For 8 crystals of three elements, the maximum zone-centre phonon frequency without LO shift, minimum optical phonon frequency and volume per atom below were computed with PET-MAD-S 1.6 using UPET 0.3.1. No calculation is needed for the mean atomic mass: the formula gives it.

| crystal | structure | max. phonon at Γ, no LO shift (cm⁻¹) | mean atomic mass (u) | min. optical phonon at Γ (cm⁻¹) | volume per atom (Å³) |
|---|---|---|---|---|---|
| Tl6I3N | Fm-3m | 119.6 | 162.10 | −107 | 41.6 |
| MgAuSn | half-Heusler | 212.8 | 113.33 | 132 | 22.3 |
| GaInTe2 | I4/mcm | 229.2 | 109.94 | −32 | 30.8 |
| WMoSe6 | P4mm | 353.1 | 94.20 | −36 | 32.2 |
| HfMo2N3 | Cm | 567.9 | 68.74 | 94 | 10.7 |
| Ta3VS10 | Pmm2 | 454.2 | 65.31 | −249 | 21.6 |
| In7CCl12 | R-3 | 265.3 | 62.06 | −222 | 26.1 |
| LiSc2Ga2 | P4/mbm | 389.8 | 47.26 | 78 | 19.4 |

At the extremes of volume per atom stand Tl6I3N with 41.6 Å³ and HfMo2N3 with 10.7 Å³. Crystals with a larger volume per atom mostly have a lower maximum zone-centre phonon frequency without LO shift. The trend fails for WMoSe6 against MgAuSn. With the larger volume per atom (32.2 Å³ against 22.3 Å³), WMoSe6 has the higher maximum zone-centre phonon frequency without LO shift (353.1 cm⁻¹ against 212.8 cm⁻¹). Any negative phonon frequency in the table is an imaginary one, and its presence means that this form of the structure is not stable.